**Point defects in crystals that contain nitrogen: maximum shift of a host atom, defect formation energy and maximum gap near the Fermi level**

Listed below are the maximum shift of a host atom, defect formation energy and maximum gap near the Fermi level of 8 point defects in crystals that contain nitrogen, as calculated in VASP 6.6.1 with PBEsol.

```
crystal,crystal structure,defect,max. shift of a host atom (Å),defect formation energy (eV),max. gap near the Fermi level (eV)
BN,wurtzite,"O interstitial, cell of 37 atoms",0.61,6.182,3.87
InAlN2,R-3m,"In-on-Al antisite, cell of 28 atoms",0.13,3.338,1.84
Ga2InN3,P3m1,"In-on-Ga antisite (site 4 of 4), cell of 36 atoms",0.17,1.133,0.43
Ga3In2N5,R3m,"Ga-on-In antisite (site 1 of 2), cell of 30 atoms",0.18,-1.477,0.30
SiGe3Sn2N8,C2/m,"Li interstitial, cell of 29 atoms",0.31,1.382,0.80
Y2Sc2InN5,Cm,"In-on-Sc antisite (site 1 of 2), cell of 30 atoms",0.09,4.308,1.14
YScN2,P4/mmm,"Sc interstitial, cell of 33 atoms",0.56,4.540,0.45
Zr2SN2,P6_3/mmc,"N vacancy, cell of 29 atoms",0.09,3.012,0.46
```

In most cases, a higher defect formation energy is accompanied by a larger maximum gap near the Fermi level. The tendency does not hold for the Sc interstitial in YScN2 and the In-on-Al antisite in InAlN2. The defect formation energy is 4.540 eV for the Sc interstitial in YScN2 and 3.338 eV for the In-on-Al antisite in InAlN2, but the maximum gap near the Fermi level of the Sc interstitial in YScN2, 0.45 eV, is smaller than the 1.84 eV of the In-on-Al antisite in InAlN2. The defects considered are neutral. Their energies are given for atoms exchanged with the pure elements.